This entry recorded the band gap, ionisation energy and electron affinity of 9 films with (110) faces. All values were calculated at the PBE level with CP2K 2026.2.

```
crystal       crystal structure                   film  band gap (eV)  ionisation energy (eV)  electron affinity (eV)
TiO2(110)              I4_1/amd                  5.4 Å           2.81                   7.315                   4.509
Na2BrF(110)              P4/mmm                 14.0 Å           4.34                   6.411                   2.072
AlAs(110)           zinc blende                 12.2 Å           1.06                   5.383                   4.326
CuCl(110)           zinc blende                  7.7 Å           1.69                   5.253                   3.562
InAs(110)           zinc blende                  8.7 Å           0.78                   4.890                   4.108
In2PN(110)                    –  8 Å, N at the surface           0.25                   4.786                   4.539
ZrGeTe4(110)             Cmc2_1                 11.5 Å           0.43                   4.716                   4.283
SiGe(110)           zinc blende       17.7 Å, H-capped           0.95                   4.492                   3.539
LaH3(110)                 Fm-3m                  5.9 Å           0.76                   2.640                   1.882
```

Crystals with a higher ionisation energy tended to have a larger band gap as well. An exception was In2PN(110): its ionisation energy of 4.786 eV was higher than the 4.492 eV of SiGe(110), yet its band gap, 0.25 eV, was smaller than that of SiGe(110), 0.95 eV. The band gap ranged from 0.25 eV for In2PN(110) to 4.34 eV for Na2BrF(110).